**Calculated effective electron mass, minimum direct gap, density and mean nearest-neighbour distance of crystals of space group Imm2 that contain phosphorus**

Using r2SCAN in VASP, we calculate the effective electron mass, minimum direct gap, density and mean nearest-neighbour distance for each of 7 crystals of space group Imm2 that contain phosphorus. The table shows the values.

```
crystal	electron mass (mₑ)	minimum direct gap (eV)	density (g/cm³)	mean nearest-neighbour distance (Å)
Al5SbAs2P2	0.36	1.35	3.4	2.4470
GaB2P3	0.32	1.06	3.6	2.0322
In2BP3	0.34	0.86	4.6	2.1850
Ga5SbAs2P2	0.08	0.84	5.0	2.4400
B5SbAs2P2	0.33	0.57	4.7	2.0476
Al2InSbP2	0.34	0.55	4.0	2.4522
In3As2P	0.03	0.37	5.3	2.5885
```

The density ranges from 3.4 g/cm³ for Al5SbAs2P2 to 5.3 g/cm³ for In3As2P. In most cases, a larger effective electron mass goes with a lower density. In2BP3 and GaB2P3 go against this tendency. The effective electron mass of In2BP3 is larger (0.34 mₑ against 0.32 mₑ), yet its density is higher (4.6 g/cm³ against 3.6 g/cm³). The series B5SbAs2P2 4.7 g/cm³, Al5SbAs2P2 3.4 g/cm³, Ga5SbAs2P2 5.0 g/cm³ replaces one element by the next one down the group, and the density does not move steadily in one direction.

The results say nothing about whether all of these crystals can be made. Some of them exist only on paper.